## Crystals that contain indium: volumes per atom

Calculated values (vdW-DF3-opt1, Quantum ESPRESSO 7.5) of the volumes per atom are tabulated for 8 crystals that contain indium. Values of mean atomic mass follow directly from the chemical formula.

| crystal | volume per atom (Å³) | mean atomic mass (u) |
|---|---|---|
| InGeTe3 (P-31m) | 31.327 | 114.05 |
| InPd5 (P-62m) | 15.481 | 107.82 |
| InNiSn (I4/mmm) | 19.221 | 97.41 |
| GaInSbAs (Pmc2_1) | 28.560 | 95.31 |
| InNi (CsCl type) | 14.883 | 86.76 |
| Al2InNi3 (P-3m1) | 12.936 | 57.48 |
| ScGaIn2O6 (P-6m2) | 12.209 | 44.03 |
| AlGaIn2O6 (P-6m2) | 11.302 | 42.23 |

A tendency is seen for the volume per atom to be larger in crystals whose mean atomic mass is higher. Against the tendency, the volume per atom of InPd5 is smaller than that of GaInSbAs (15.481 Å³ against 28.560 Å³), although InPd5 has the higher mean atomic mass (107.82 u against 95.31 u). Volume per atom: maximum for InGeTe3 (31.327 Å³), minimum for AlGaIn2O6 (11.302 Å³).